## Bulk modulus and volume per atom in crystals of three elements from calculations

This table lists the bulk modulus and volume per atom of 13 crystals of three elements. The values were calculated with rev-vdW-DF2 in VASP.

```
crystal          bulk modulus (GPa)  volume per atom (Å³)
GePbC2 (P-6m2)                60.14                  18.1
FeH2O2 (P-3m1)                57.69                   8.0
MnH2O2 (P-3m1)                51.86                   8.8
ReSeS (P-3m1)                 47.05                  18.5
TiTaS4 (P-3m1)                46.91                  18.9
Ge3SnO6 (R3)                  41.80                  14.7
HfSeS (R3m)                   38.65                  23.4
ZrHfS4 (P3m1)                 37.40                  22.5
Sb2TeSe2 (C2/m)               35.59                  29.0
SnPbO2 (P4/nmm)               32.61                  19.3
Hg2ICl (I4mm)                 19.57                  32.0
Mg3ICl5 (P31m)                19.09                  24.9
SrIBr (P3m1)                  13.10                  40.6
```

- Most crystals with a larger volume per atom show a lower bulk modulus. This does not have to hold for every pair.
- One exception can be seen when GePbC2 is compared with MnH2O2. GePbC2 has the larger volume per atom, 18.1 Å³ against 8.8 Å³. But its bulk modulus is higher, 60.14 GPa against 51.86 GPa.
- The mean bulk modulus differs between two groups. It is 17.25 GPa for the 3 crystals that contain iodine. It is 44.97 GPa for the others.